# Minimum optical phonon frequency, volume per atom, density and formation energy of crystals that contain beryllium

This page collects 16 crystals that contain beryllium together with their minimum optical phonon frequency, volume per atom, density and formation energy, which we calculated with SevenNet-l3i5 using SevenNet.

```
crystal,min. optical phonon at Γ (cm⁻¹),volume per atom (Å³),density (g/cm³),formation energy (eV/atom)
BeH2 (P3_121),254,7.5,0.8,-0.0366
MgBePb2As4 (I-4),48,27.0,5.8,-0.0885
BeGeAs2 (R3m),62,20.4,4.7,-0.1523
MgBeGe2As4 (I-4),58,22.9,4.3,-0.2012
BeAu4O6 (R-3m),-206,15.4,8.7,-0.3031
Be2Cd3Te5 (R3m),21,31.0,5.3,-0.3608
Be2Hg2SeS3 (P3m1),23,21.1,5.9,-0.4185
BeCd5Se3S3 (P3m1),21,26.1,4.8,-0.5913
MnBeSeS (Pmm2),102,20.0,3.6,-0.6677
BeCu4O6 (R-3m),-226,11.7,4.6,-0.7532
ZnBeS2 (I-42d),107,17.1,3.4,-0.9323
BeBr2 (P3_121),27,26.9,3.5,-1.0716
BeCl2 (P3_121),47,21.7,2.0,-1.4142
Na2BeO2 (I4/mmm),125,13.1,2.2,-1.7985
MgBe3O4 (P3m1),122,8.2,2.9,-2.5734
BeF2 (P3_121),88,11.5,2.3,-3.3119
```

There is a general tendency for the density to be lower in crystals whose minimum optical phonon frequency is higher, with some exceptions. MnBeSeS and BeCl2 break the pattern: MnBeSeS has the higher minimum optical phonon frequency of the two (102 cm⁻¹ versus 47 cm⁻¹), and still its density (3.6 g/cm³) is higher than that of BeCl2 (2.0 g/cm³). Looking at the minimum optical phonon frequency, the values span from -226 cm⁻¹ for BeCu4O6 to 254 cm⁻¹ for BeH2. The 4 crystals that contain oxygen have a mean minimum optical phonon frequency of -46 cm⁻¹, while the others average 72 cm⁻¹. In the phonon table, frequencies are listed with a negative sign when they are imaginary, and any such entry means the structure is not stable in the form given here.